### Computed band gaps for a set of crystals that contain bismuth

The table lists the band gaps of 8 crystals that contain bismuth, calculated with HSE06@PBE in GPAW 26.7.0. These calculations start from structures that had already been relaxed with PBE. The mean atomic mass given for each crystal follows from its formula alone.

\begin{tabular}{lrrr}
\hline
crystal & structure & band gap (eV) & mean atomic mass (u) \\
\hline
Sr4NbBiO8 & C2/m & 1.629 & 55.74 \\
Li2Pd4BiAsO8 & P4mm & 1.738 & 53.22 \\
KHf2BiO6 & Fm-3m & 2.287 & 70.11 \\
K2Mg2BiSb & P4mm & 1.352 & 76.26 \\
Al4BiSb3 & P-4m2 & 1.394 & 85.27 \\
Sr2BiAsO6 & I4/m & 2.716 & 55.51 \\
Ba3BiP & P-6m2 & 0.739 & 130.39 \\
YAl2BiO6 & I-42m & 3.893 & 44.78 \\
\hline
\end{tabular}

Where the band gap is larger, the mean atomic mass is usually lower, although the relation is not strict. KHf2BiO6 does not follow this pattern: its band gap is larger than that of Sr4NbBiO8 (2.287 eV against 1.629 eV), yet its mean atomic mass is higher (70.11 u against 55.74 u). The largest band gap here belongs to YAl2BiO6 (3.893 eV), and the smallest to Ba3BiP (0.739 eV).